Elastic constant C44, mean nearest-neighbour distance and band gap were calculated for 10 crystals with the zinc-blende structure with r2SCAN in GPAW 26.7.0 and are collected below.

| crystal | C44 (GPa) | mean nearest-neighbour distance (Å) | band gap (eV) |
|---|---|---|---|
| HgSe | 20.8 | 2.685 | 0.000 |
| InGe | 0.9 | 2.653 | 0.000 |
| GaGe | 2.1 | 2.478 | 0.000 |
| HgTe | 20.2 | 2.847 | 0.000 |
| TiC | 68.2 | 2.044 | 0.699 |
| SiGe | 75.9 | 2.406 | 0.781 |
| CuBr | 16.0 | 2.455 | 0.865 |
| BAs | 158.2 | 2.072 | 1.383 |
| SiC | 258.4 | 1.889 | 1.747 |
| AlP | 66.8 | 2.373 | 1.943 |

The highest elastic constant C44 belongs to SiC (258.4 GPa) and the lowest to InGe (0.9 GPa). In most rows a higher elastic constant C44 goes with a smaller mean nearest-neighbour distance. Counterexample: elastic constant C44 of HgSe is higher than that of GaGe (20.8 GPa, 2.1 GPa), yet the mean nearest-neighbour distance of HgSe is larger (2.685 Å, 2.478 Å). HgTe against InGe is a further case. The elastic constant C44 of HgTe is higher (20.2 GPa against 0.9 GPa), while its mean nearest-neighbour distance, at 2.847 Å, is larger than the 2.653 Å found for InGe.